## Computed surface energy, maximum atomic spin moment and density of states near the Fermi level of films with (010) faces

The table lists the surface energy, maximum atomic spin moment and density of states near the Fermi level of 7 films with (010) faces, calculated with LDA in VASP.

| crystal | crystal structure | film | surface energy (J/m²) | max. spin moment of an atom (μB) | DOS within 0.2 eV of the Fermi level (states/eV per atom) |
|---|---|---|---|---|---|
| TiVO4(010) | Cmmm | 6.4 Å | 0.58 | 0.9 | 0.4 |
| MnNiP(010) | Pnma | 6.9 Å | 2.42 | 2.2 | 0.9 |
| FeCo2Pt(010) | C2/m | 3.9 Å | 2.78 | 2.8 | 1.4 |
| Li2CuO2(010) | Immm | 5.4 Å | 0.79 | 0.5 | 0.2 |
| FeNiB2(010) | Amm2 | 5.6 Å | 3.53 | 1.4 | 0.6 |
| FeCoNi(010) | Imm2 | 3.5 Å | 3.05 | 2.6 | 1.6 |
| Mn3SeS2(010) | Immm | 7.3 Å | 0.57 | 3.7 | 0.9 |

The maximum atomic spin moment ranges from 0.5 μB for Li2CuO2(010) to 3.7 μB for Mn3SeS2(010). On the whole, the density of states near the Fermi level increases with the maximum atomic spin moment, though the trend admits exceptions. One departure from the trend concerns Mn3SeS2(010) and FeCoNi(010). The maximum atomic spin moment is 3.7 μB for Mn3SeS2(010) and 2.6 μB for FeCoNi(010), while the density of states near the Fermi level is 0.9 states/eV per atom and 1.6 states/eV per atom respectively, so the density of states near the Fermi level of Mn3SeS2(010) is lower.